### Films with (001) faces: density of states near the Fermi level and work function

Below are the density of states near the Fermi level and work function of 11 films with (001) faces. The calculations used PBE as implemented in PySCF. The crystal structures were relaxed with PBEsol before these calculations.

```
crystal,crystal structure,film,DOS within 0.2 eV of the Fermi level (states/eV per atom),work function (eV)
NbPSe(001),Immm,6.2 Å,0.522,5.027
WP(001),Pnma,6.2 Å,0.779,4.981
PbSb2(001),–,"7 Å, Sb at the surface",0.697,4.789
ZrGe(001),rock salt,16.2 Å,0.207,4.383
YSb(001),rock salt,12.2 Å,0.124,4.273
Ag(001),fcc,8.2 Å,0.279,4.194
Hf2Ag(001),I4/mmm,5.9 Å,2.073,3.860
Ta(001),bcc,11.5 Å,1.064,3.828
Pb(001),–,"7 Å, Pb at the surface",0.808,3.707
Ti(001),fcc,6.1 Å,2.209,3.668
La(001),fcc,15.3 Å,1.472,2.784
```

The density of states near the Fermi level and the work function tend to move in opposite directions: a higher density of states near the Fermi level usually comes with a smaller work function. NbPSe(001) and YSb(001) go against this tendency. NbPSe(001) has the higher density of states near the Fermi level (0.522 states/eV per atom against 0.124 states/eV per atom), yet its work function is larger: 5.027 eV against 4.273 eV. Of all entries, Ti(001) has the highest density of states near the Fermi level (2.209 states/eV per atom) and YSb(001) the lowest density of states near the Fermi level (0.124 states/eV per atom).